# Values of maximum atomic spin moment and density of states near the Fermi level in films with (0001) faces

Calculations with LDA in VASP supplied the maximum atomic spin moment and density of states near the Fermi level of the 9 films with (0001) faces shown in the table. Before these calculations, the structures had been relaxed using PBE.

| crystal | crystal structure | film | max. spin moment of an atom (μB) | DOS within 0.2 eV of the Fermi level (states/eV per atom) |
|---|---|---|---|---|
| Zr2Ti9Sn(0001) | – | 7 Å, Zr at the surface | 0.00 | 2.1 |
| Ti9SnPb2(0001) | – | 7 Å, Pb at the surface | 0.32 | 1.8 |
| VSi2(0001) | P6_422 | 6.4 Å | 0.36 | 1.1 |
| Ti9In2Sn(0001) | – | 7 Å, In at the surface | 0.58 | 1.6 |
| Fe3Co2(0001) | – | 8 Å, Co at the surface | 2.54 | 1.0 |
| Fe3CoNi(0001) | – | 8 Å, Ni at the surface | 2.70 | 1.0 |
| Fe3CoPd(0001) | – | 8 Å, Pd at the surface | 2.76 | 1.1 |
| MnFe3Co(0001) | – | 8 Å, Mn at the surface | 3.64 | 1.4 |
| Mg2MnAu(0001) | – | 8 Å, Mn at the surface | 3.90 | 0.5 |

Of all entries, the largest maximum atomic spin moment belongs to Mg2MnAu(0001) (3.90 μB) and the smallest maximum atomic spin moment to Zr2Ti9Sn(0001) (0.00 μB). In most pairs of crystals, the one whose density of states near the Fermi level is higher has the smaller maximum atomic spin moment. One departure from the trend concerns MnFe3Co(0001) and Fe3Co2(0001). The density of states near the Fermi level is 1.4 states/eV per atom for MnFe3Co(0001) and 1.0 states/eV per atom for Fe3Co2(0001), while the maximum atomic spin moment is 3.64 μB and 2.54 μB respectively, so the maximum atomic spin moment of MnFe3Co(0001) is larger. Averaged over the 3 crystals that contain titanium, the maximum atomic spin moment is 0.30 μB, compared with 2.65 μB for the remaining entries.